Table of defect formation energy, maximum shift of a host atom and outward shift of the neighbours for point defects in crystals that contain phosphorus

Listed here are 9 point defects in crystals that contain phosphorus with their defect formation energy, maximum shift of a host atom and outward shift of the neighbours. The values come from calculations with PET-OMat-S, run in UPET.

```
crystal,crystal structure,defect,defect formation energy (eV),max. shift of a host atom (Å),mean outward shift of neighbours (Å)
Al2SbP,R3m,"Al vacancy (next to 3 P and 1 Sb), cell of 27 atoms",3.0,0.51,-0.09
Al3SbP2,Cc,"P vacancy (site 2 of 2), cell of 35 atoms",3.7,0.50,-0.06
KSnP,P6_3mc,"P vacancy, cell of 23 atoms",1.3,0.46,0.44
BeGeAsP,R3m,"As vacancy, cell of 27 atoms",1.4,0.39,0.18
AlIn4As2P3,R3m,"In-on-As antisite (site 2 of 2), cell of 30 atoms",2.0,0.20,0.12
Mn3P2,C2/m,"P vacancy (7-fold site), cell of 29 atoms",2.4,0.19,-0.02
In4SbAsP2,Amm2,"As-on-In antisite (next to 2 P and 2 Sb), cell of 32 atoms",1.1,0.11,-0.06
Al2In3As4P,R3m,"P-on-As antisite (next to 1 Al and 3 In), cell of 30 atoms",-0.2,0.08,-0.07
GaP,R-3m,"P-on-Ga antisite, +0.75% biaxial strain in the (0001) plane, cell of 28 atoms",1.1,0.07,-0.04
```

The maximum shift of a host atom and the defect formation energy mostly rise together in this table. The P vacancy in KSnP runs against this tendency: its maximum shift of a host atom of 0.46 Å is larger than that of the P vacancy in Mn3P2 (0.19 Å), yet its defect formation energy, 1.3 eV, is lower than the 2.4 eV of the P vacancy in Mn3P2. Averaged over the 3 crystals that contain antimony, the defect formation energy is 2.6 eV, against 1.3 eV for the rest. Between the P-on-As antisite in Al2In3As4P, at -0.2 eV, and the P vacancy in Al3SbP2, at 3.7 eV, lie all other defect formation energies of the table. Neutral defects are assumed throughout, with energies for atoms exchanged with the pure elements.